Each row is one of 8 scandium-doped crystals that contain oxygen. The columns give change in volume per atom and distance to the site's neighbours. Every value was calculated with SevenNet-0, using SevenNet.

```
crystal     crystal structure                      defect  change in volume (%)  mean distance to neighbours (Å)
Mg2VO4                 spinel  Sc-doped, cell of 28 atoms                 1.633                           2.0012
IrO2                 P4_2/mnm  Sc-doped, cell of 24 atoms                 1.466                           2.0745
BaSr2Ti3O9              P-3m1  Sc-doped, cell of 30 atoms                 2.712                           2.0830
HfTi3O8                  C222  Sc-doped, cell of 36 atoms                 1.472                           2.0957
LiTaO3                    R3c  Sc-doped, cell of 70 atoms                 0.588                           2.1104
ZrHfO4                   Cmmm  Sc-doped, cell of 24 atoms                 0.642                           2.1368
HfO2                   P2_1/c  Sc-doped, cell of 24 atoms                 0.079                           2.1919
YTaO4                    P2/c  Sc-doped, cell of 24 atoms                 0.831                           2.4179
```

At the top of the change in volume per atom range is Sc-doped BaSr2Ti3O9, with 2.712 %. At the bottom is Sc-doped HfO2, with 0.079 %. The trend is negative. A larger change in volume per atom usually comes with a smaller distance to the site's neighbours. Sc-doped YTaO4 and Sc-doped LiTaO3 form an exception. Sc-doped YTaO4 has a larger change in volume per atom (0.831 % against 0.588 %). Its distance to the site's neighbours is larger all the same (2.4179 Å against 2.1104 Å). Split the table by whether the crystals contain hafnium. The 3 that do average 0.731 % in change in volume per atom. The rest average 1.446 %.